**Table of elastic constant C44 and maximum zone-centre phonon frequency without LO shift for crystals that contain germanium**

For 9 crystals that contain germanium we calculated elastic constant C44 and maximum zone-centre phonon frequency without LO shift with PET-OMAD-S, using UPET 0.3.1, and collected the results in the table.

| crystal | structure | C44 (GPa) | max. phonon at Γ, no LO shift (cm⁻¹) |
|---|---|---|---|
| Si6GeC7 | R3m | 144.2 | 891.05 |
| ZnAg2GeTe4 | I-4 | 22.5 | 211.24 |
| SiGe2C | P-4m2 | 90.4 | 588.41 |
| SiGe3C2 | P6_3/mmc | 38.8 | 363.75 |
| LiCu2Ge | Heusler | 83.0 | 404.67 |
| PtGe | zinc blende | 0.5 | 236.22 |
| Si7GeC8 | P3m1 | 144.2 | 892.28 |
| Zn2Ge2N3Cl3 | R3 | 7.2 | 712.90 |
| HfSiGeC | P3m1 | 44.2 | 638.74 |

Crystals with a higher maximum zone-centre phonon frequency without LO shift mostly have a higher elastic constant C44 as well. An exception appears with Zn2Ge2N3Cl3 (maximum zone-centre phonon frequency without LO shift 712.90 cm⁻¹, elastic constant C44 7.2 GPa) and LiCu2Ge (maximum zone-centre phonon frequency without LO shift 404.67 cm⁻¹, elastic constant C44 83.0 GPa): the crystal with the higher maximum zone-centre phonon frequency without LO shift, Zn2Ge2N3Cl3, has the lower elastic constant C44. The 5 crystals that contain carbon have a mean elastic constant C44 of 92.4 GPa. The others average 28.3 GPa.